For 9 films that contain hydrogen, the minimum direct gap and electron affinity were calculated with HSEsol using VASP and are given below. Before the calculations, each crystal structure was relaxed with PBEsol.

```
crystal           crystal structure                    film  minimum direct gap (eV)  electron affinity (eV)
Na4H2ClF(11-20)                   –   7 Å, F at the surface                      3.7                    1.00
Na4H2ICl(11-20)                   –   7 Å, I at the surface                      4.4                    1.77
Na2HCl(11-20)                     –  7 Å, Cl at the surface                      4.3                    1.30
Na4H2BrCl(11-20)                  –  7 Å, Br at the surface                      4.3                    1.51
Ca2HF3(010)                       –   7 Å, H at the surface                      5.7                    0.94
BaH2(001)                      Pnma                   7.8 Å                      3.5                    0.85
K4NiPtH4(110)                P4/mmm                   8.5 Å                      1.2                    1.94
NaLiH4N2(010)                  Fdd2                  10.5 Å                      3.6                    1.40
NaAgH2F4(010)                  C2/m                   8.8 Å                      4.7                    2.55
```

The minimum direct gap spans from 1.2 eV for K4NiPtH4(110) to 5.7 eV for Ca2HF3(010). Across these crystals, the electron affinity does not follow the minimum direct gap in any evident way. Averaged over the 3 crystals that contain fluorine, the minimum direct gap is 4.7 eV. The remaining crystals average 3.5 eV.